## Crystals that contain hafnium: calculated Young's modulus, density, minimum optical phonon frequency and maximum zone-centre phonon frequency without LO shift

This table collects calculated Young's modulus, density, minimum optical phonon frequency and maximum zone-centre phonon frequency without LO shift for 10 crystals that contain hafnium, obtained with PET-OMAD-S in UPET.

| crystal | Young's modulus (GPa) | density (g/cm³) | min. optical phonon at Γ (cm⁻¹) | max. phonon at Γ, no LO shift (cm⁻¹) |
|---|---|---|---|---|
| Hf3CN2 (P2/m) | 412.09 | 13.672 | 109 | 641.4 |
| HfNbWC3 (P3m1) | 403.83 | 12.248 | 96 | 675.1 |
| HfVB2 (Pmn2_1) | 401.82 | 9.680 | 149 | 702.8 |
| Hf2Ti3VN6 (Cm) | 375.55 | 8.828 | 123 | 689.0 |
| HfNbB2 (Pmn2_1) | 373.15 | 10.218 | 146 | 614.3 |
| Zr2HfCN2 (Imm2) | 372.10 | 9.286 | 155 | 605.0 |
| HfTiN (Pmn2_1) | 273.71 | 9.857 | 111 | 565.4 |
| HfTi3Si8 (Pmm2) | 235.06 | 5.249 | 98 | 459.2 |
| HfPt2 (I4/mmm) | 158.48 | 18.749 | 94 | 155.1 |
| Hf2Hg (I4/mmm) | 66.69 | 14.694 | 83 | 150.4 |

Of all entries, Hf3CN2 has the highest Young's modulus, 412.09 GPa, and Hf2Hg the lowest, 66.69 GPa. Most crystals with a higher maximum zone-centre phonon frequency without LO shift also show a higher Young's modulus, although the pattern is not strict. The tendency does not hold for HfVB2 and Hf3CN2. With 702.8 cm⁻¹ against 641.4 cm⁻¹, HfVB2 leads in maximum zone-centre phonon frequency without LO shift, while its Young's modulus of 401.82 GPa is lower than the 412.09 GPa of Hf3CN2. These calculations do not show whether all of these crystals can be made, and some exist only on paper.